# Computed net spin moment per atom and volume per atom of crystals of space group C2/c

Listed below are 14 crystals of space group C2/c together with their net spin moment per atom and volume per atom. The values come from PBE+U calculations performed in VASP. Of the quantities listed, the mean atomic mass is the one determined by the formula and not by the calculations.

| crystal | net moment per atom (μB) | volume per atom (Å³) | mean atomic mass (u) |
|---|---|---|---|
| Cs3CoGe2O7 | 0.31 | 20.98 | 55.0 |
| Rb2Zn2FeO4 | 0.00 | 16.51 | 46.8 |
| NaSrMnF6 | 0.44 | 15.59 | 31.1 |
| K2CoNiO3 | 0.00 | 15.18 | 34.8 |
| FeAuF3 | 0.00 | 14.75 | 62.0 |
| CsGdW2O8 | 0.58 | 14.64 | 65.5 |
| SrInCoF7 | 0.00 | 13.82 | 39.4 |
| MnCoSb2O6 | 0.60 | 13.57 | 45.3 |
| K2VSi2O7 | 0.08 | 13.01 | 24.8 |
| GaInFe2O5 | 0.89 | 12.66 | 41.8 |
| Mn2InCuO6 | 0.00 | 12.17 | 38.4 |
| Mg2Ta2VO8 | 0.00 | 11.66 | 45.3 |
| Na2Mn3GaO8 | 0.71 | 11.56 | 29.2 |
| Na3LiV2O6 | 0.17 | 10.83 | 22.8 |

Within this table, knowing the net spin moment per atom of a crystal gives little indication of its volume per atom. It should be kept in mind that these calculations do not establish whether each crystal can be made. Some of the crystals exist only on paper.